Calculated values of the ionisation energy, surface energy, mean nearest-neighbour distance and band gap for 14 films that contain oxygen are summarized below. The calculations used PBEsol as implemented in Quantum ESPRESSO.

```
crystal,crystal structure,film,ionisation energy (eV),surface energy (J/m²),mean nearest-neighbour distance (Å),band gap (eV)
BaSr4O5(010),Immm,7.8 Å,3.4,0.5,2.5291,2.16
Ba2PbO4(001),I4/mmm,19.9 Å,4.1,0.6,2.2890,1.36
Y2O3(0001),R-3c,12.4 Å,3.5,1.5,2.1714,2.31
CsO(010),Immm,6.4 Å,2.4,0.2,2.1486,1.23
CaMgO2(10-10),R-3m,3.7 Å,4.4,1.5,2.0669,2.48
ScInO3(11-20),R3c,8.1 Å,6.6,1.4,2.0393,2.09
HfNbNO3(100),P2_1,14.9 Å,7.0,1.4,1.9918,2.54
ScTaO4(001),C2/m,6.5 Å,6.7,0.7,1.9246,3.91
TaRhO4(110),I4_1md,9.5 Å,6.5,1.5,1.9199,0.40
AlInO3(10-10),P6_3/mmc,8.5 Å,5.8,1.1,1.9058,1.42
TiZnO3(0001),R-3,9.2 Å,6.5,0.6,1.8860,3.18
Na3PN2O6(010),Imm2,5.2 Å,5.1,0.2,1.6011,2.41
BeO(10-10),wurtzite,7.0 Å,7.1,1.5,1.5671,5.66
CO2(001),P4_12_12,5.6 Å,9.0,-0.5,1.3081,5.37
```

In general, the band gap is larger where the ionisation energy is higher, with some exceptions. TaRhO4(110) runs against this trend. Its ionisation energy is higher than that of Y2O3(0001) (6.5 eV against 3.5 eV), yet its band gap is smaller (0.40 eV against 2.31 eV). Although the ionisation energy of HfNbNO3(100) (7.0 eV) is close to that of BeO(10-10) (7.1 eV), their band gaps differ clearly, at 2.54 eV and 5.66 eV.